**Computed mean nearest-neighbour distance and density of states near the Fermi level in films with (111) faces**

For 6 films with (111) faces I calculated the mean nearest-neighbour distance and density of states near the Fermi level with PBEsol, using Quantum ESPRESSO, and the following table sets out the results.

| crystal | crystal structure | film | mean nearest-neighbour distance (Å) | DOS within 0.2 eV of the Fermi level (states/eV per atom) |
|---|---|---|---|---|
| Nb(111) | – | 10 Å, Nb at the surface | 2.6965 | 1.296 |
| Cr(111) | bcc | 8.9 Å | 2.2918 | 0.904 |
| Zr3Al(111) | Cu3Au type | 5.0 Å | 2.8925 | 1.967 |
| Mo3S2O4(111) | – | 8 Å, S at the surface | 2.1609 | 0.667 |
| Mn3Ge(111) | Cu3Au type | 10.4 Å | 2.4764 | 1.282 |
| K2MoCl6(111) | Fm-3m | 5.6 Å | 2.5535 | 0.653 |

At one end of the range in density of states near the Fermi level stands Zr3Al(111) with 1.967 states/eV per atom, at the other K2MoCl6(111) with 0.653 states/eV per atom. On the whole, crystals with a larger mean nearest-neighbour distance also have a higher density of states near the Fermi level, though the rule is not strict. Not every pair fits. For K2MoCl6(111) and Cr(111) the mean nearest-neighbour distance is 2.5535 Å and 2.2918 Å, the density of states near the Fermi level 0.653 states/eV per atom and 0.904 states/eV per atom, so K2MoCl6(111) has the lower density of states near the Fermi level in spite of its larger mean nearest-neighbour distance.